The table lists defect formation energy and maximum shift of a host atom for 11 zinc interstitials. All values were calculated with PET-OMat-S in UPET 0.3.1.

\begin{tabular}{lrrrr}
\hline
crystal & crystal structure & defect & defect formation energy (eV) & max. shift of a host atom (Å) \\
\hline
CdZnS2 & P3m1 & Zn interstitial, cell of 37 atoms & 2.072 & 0.8 \\
ZnCd3S4 & P-42m & Zn interstitial, −0.5\% biaxial strain in the (001) plane, cell of 33 atoms & 2.134 & 0.1 \\
CaZnO2 & P3m1 & Zn interstitial, cell of 37 atoms & 0.862 & 2.1 \\
Zn2SeS & P-4m2 & Zn interstitial, cell of 33 atoms & 2.982 & 0.1 \\
SrZn2P2 & P-3m1 & Zn interstitial, cell of 31 atoms & 2.062 & 0.1 \\
ZnCdCu2F8 & Cccm & Zn interstitial, cell of 25 atoms & 0.121 & 0.8 \\
ZnGeAsP & R3m & Zn interstitial, cell of 29 atoms & 0.425 & 0.2 \\
ZnSnAs2 & P3m1 & Zn interstitial, cell of 37 atoms & 0.717 & 0.1 \\
MgZnO2 & Cm & Zn interstitial, cell of 37 atoms & 4.197 & 0.9 \\
KZnP & P6\_3/mmc & Zn interstitial, −1\% biaxial strain in the (0001) plane, cell of 25 atoms & 2.265 & 0.5 \\
Zn2SiO4 & I-42d & Zn interstitial, cell of 29 atoms & 4.131 & 1.6 \\
\hline
\end{tabular}

For the defect formation energy, the Zn interstitial in ZnCdCu2F8 marks the low end of the table and the Zn interstitial in MgZnO2 the high end. No clear pattern links the maximum shift of a host atom to the defect formation energy in this set.

The defects are neutral. Their energies are for atoms exchanged with the pure elements.